In this section we look at 15 crystals of space group Cm that contain oxygen, whose formation energy and minimum direct gap were calculated with PBEsol in GPAW and are given in the table below. Only the mean atomic mass stands apart from the calculated values, because it is determined by the formula.

| crystal | formation energy (eV/atom) | minimum direct gap (eV) | mean atomic mass (u) |
|---|---|---|---|
| CdSnO3 | -1.39 | 0.174 | 55.82 |
| Ta2BiPTe4O4 | -1.10 | 0.233 | 98.02 |
| Tl3Cu5O4 | -0.38 | 0.348 | 82.91 |
| CdSiO3 | -1.89 | 0.824 | 37.70 |
| Mg2Zn5O7 | -1.79 | 1.243 | 34.82 |
| Ta2BiPSe4O4 | -1.29 | 1.469 | 81.81 |
| GeSn3O8 | -1.66 | 1.690 | 46.40 |
| Ta2BiPS4O4 | -1.38 | 2.280 | 66.17 |
| HfIn2GeO7 | -2.09 | 2.505 | 53.89 |
| La3Al3N2O6 | -2.57 | 2.506 | 44.41 |
| Mg4Zn3O7 | -2.17 | 2.548 | 28.95 |
| Ba3ZrAl2O8 | -2.97 | 2.948 | 48.94 |
| ZrSn2Pb3O9 | -1.84 | 2.970 | 72.95 |
| LaScTa2O8 | -3.18 | 3.676 | 56.15 |
| Zr3GeO8 | -3.01 | 3.897 | 39.52 |

In most cases, a crystal with a larger minimum direct gap has a lower formation energy, though this should be read as a tendency rather than a strict rule. The tendency does not hold for Ta2BiPS4O4 and CdSiO3. With a larger minimum direct gap (2.280 eV against 0.824 eV), Ta2BiPS4O4 still has a higher formation energy (-1.38 eV/atom against -1.89 eV/atom).

Consider Ta2BiPS4O4 2.280 eV, Ta2BiPSe4O4 1.469 eV, Ta2BiPTe4O4 0.233 eV. Here one element moves down its group of the periodic table, and the minimum direct gap drops steadily from one member to the next. The crystals Ba3ZrAl2O8 and ZrSn2Pb3O9 have nearly the same minimum direct gap, 2.948 eV and 2.970 eV, yet their formation energy differs clearly, at -2.97 eV/atom for Ba3ZrAl2O8 and -1.84 eV/atom for ZrSn2Pb3O9. The minimum direct gap is largest for Zr3GeO8, where it reaches 3.897 eV, and smallest for CdSnO3, where it comes to 0.174 eV.